The table lists the densities of states near the Fermi level of 14 crystals of space group Pmm2, calculated with SCAN in VASP 6.6.1. The geometries come from an earlier relaxation with r2SCAN. Only the mean atomic mass comes from the formula. It is not an outcome of the calculations.

| crystal | mean atomic mass (u) | DOS within 0.2 eV of the Fermi level (states/eV per atom) |
|---|---|---|
| TiNbV2Si4 | 44 | 0.51 |
| SnGeSiC | 58 | 0.26 |
| Zr2HfTiN4 | 58 | 0.27 |
| ZrTaNb2N4 | 64 | 0.35 |
| Nb4AsP3 | 67 | 0.13 |
| TiTa2VSi4 | 72 | 0.42 |
| Al3GaSb4 | 80 | 0.56 |
| In2Ni6BiSb | 91 | 0.56 |
| Ni6Sn2BiSb | 92 | 0.50 |
| Co3IrMo4 | 94 | 0.89 |
| Ag3As | 100 | 0.30 |
| HgPbTeS | 142 | 0.05 |
| Au3Pd3Sn2 | 143 | 0.37 |
| CoPtW2 | 155 | 0.50 |

Knowing the mean atomic mass of a crystal here says little about its density of states near the Fermi level.